**Results for crystals that contain copper: minimum optical phonon frequency and mean nearest-neighbour distance**

We calculated the minimum optical phonon frequency and mean nearest-neighbour distance of 16 crystals that contain copper with r2SCAN. The runs were done in the unnamed plane-wave code. The table below collects the results.

```
crystal             min. optical phonon at Γ (cm⁻¹)  mean nearest-neighbour distance (Å)
Mg2CuHg3O6 (C2/m)                            -38.48                               1.9981
CuBS2 (I-42d)                                103.84                               2.0271
ThCu2H2 (P6/mmm)                            -106.55                               2.0660
CuPSe (Pnma)                                  45.70                               2.2266
Ga2Cu2Se3S (C2)                               67.12                               2.3366
ZnCu2PbSe4 (I-42m)                            55.91                               2.4563
MgCu2SnSe4 (I-42m)                            57.20                               2.4612
Cu2RhIr (P3m1)                                79.20                               2.5775
Cu3Pd (Cu3Au type)                           147.14                               2.5966
ZnCu2Ag (Heusler)                            143.45                               2.5974
CuI (wurtzite)                                36.58                               2.6040
InCu2Au (P3m1)                                48.48                               2.6045
SrCuGe3 (I4mm)                                98.09                               2.6366
ScCuTe2 (I-42d)                               50.01                               2.6578
Tl2CuAgTe4 (I-4)                              33.27                               2.6848
CuRuW2 (I4/mmm)                               35.91                               2.6894
```

The table gives no clear link between the mean nearest-neighbour distance and the minimum optical phonon frequency. The mean nearest-neighbour distance barely separates Cu3Pd (2.5966 Å) from CuI (2.6040 Å). The minimum optical phonon frequency does, with 147.14 cm⁻¹ against 36.58 cm⁻¹.

A negative phonon frequency in this table corresponds to an imaginary mode. This result implies that the crystal is not stable in the given structure. The results say nothing about whether all of these crystals can be made. Several may exist only on paper.